Below are the band gap, maximum instantaneous d-shell moment and maximum lasting d-shell moment of 9 crystals of four elements. They come from PBEsol+DMFT calculations in w2dynamics 1.1.5 on the bands of Quantum ESPRESSO 7.5. All geometries had been optimized with HSE06 before this work. The DMFT results are for the paramagnetic state at 600 K. The mean atomic mass follows directly from the composition. It is not computed.

```
crystal              band gap (eV)  mean atomic mass (u)  max. instantaneous moment of a d shell (μB)  max. lasting moment of a d shell (μB)
Zr4PdPt3Ge4 (P-43m)           0.95                   112                                         0.84                                  0.019
Hf4PdPt3Ge4 (P-43m)           0.85                   141                                         0.84                                  0.000
TiGeN2O (Cc)                  3.74                    33                                         1.28                                  0.000
CaNbNO2 (P4mm)                2.50                    36                                         1.45                                  0.053
Ag4WMoO8 (F-43m)              2.23                    60                                         1.57                                  0.000
Ti4PdPt3Ge4 (P-43m)           0.85                    98                                         1.58                                  0.055
Ba2LaRuO6 (R-3)               1.16                    61                                         2.70                                  2.389
SrMnTeO6 (P312)               2.75                    41                                         3.17                                  2.965
MgMnW2O8 (P-1)                2.82                    48                                         4.82                                  4.802
```

Maximum instantaneous d-shell moment and maximum lasting d-shell moment mostly rise together. A larger maximum instantaneous d-shell moment usually comes with a larger maximum lasting d-shell moment. Ag4WMoO8 and Zr4PdPt3Ge4 go against this trend. The maximum instantaneous d-shell moment of Ag4WMoO8 is larger (1.57 μB against 0.84 μB). Yet its maximum lasting d-shell moment is smaller: 0.000 μB against 0.019 μB. For the 4 crystals that contain germanium, the maximum instantaneous d-shell moment averages 1.14 μB. The remaining crystals average 2.74 μB.